### Volume per atom and density for crystals of space group P6/mmm

The following table gives volume per atom and density for 11 crystals of space group P6/mmm. These are calculated values, obtained with the unnamed plane-wave code at the PBE level. The mean atomic mass column comes from the formula alone and involves no calculation.

| crystal | mean atomic mass (u) | volume per atom (Å³) | density (g/cm³) |
|---|---|---|---|
| IrRu2 | 131.5 | 15.4 | 14.2 |
| OsC3 | 56.6 | 8.0 | 11.7 |
| TaO | 98.5 | 15.5 | 10.6 |
| FeGe | 64.2 | 14.1 | 7.6 |
| V2Br | 60.6 | 16.1 | 6.2 |
| KRh | 71.0 | 20.9 | 5.6 |
| In2S | 87.2 | 26.3 | 5.5 |
| ScAl2Sb2As | 69.6 | 23.3 | 5.0 |
| Ca3As2 | 54.0 | 41.3 | 2.2 |
| Ca3TiN | 36.4 | 32.8 | 1.8 |
| Mg2Si3N | 24.5 | 25.1 | 1.6 |

The largest volume per atom belongs to Ca3As2 (41.3 Å³) and the smallest to OsC3 (8.0 Å³). A higher density tends to go with a smaller volume per atom, although not in every case. Ca3As2 and Mg2Si3N are an exception: the density of Ca3As2 is higher (2.2 g/cm³ against 1.6 g/cm³), but its volume per atom of 41.3 Å³ is larger than that of Mg2Si3N (25.1 Å³). The higher density of Ca3As2 follows from its heavier atoms. Its mean atomic mass is 54.0 u, against 24.5 u for Mg2Si3N, which outweighs its larger volume per atom.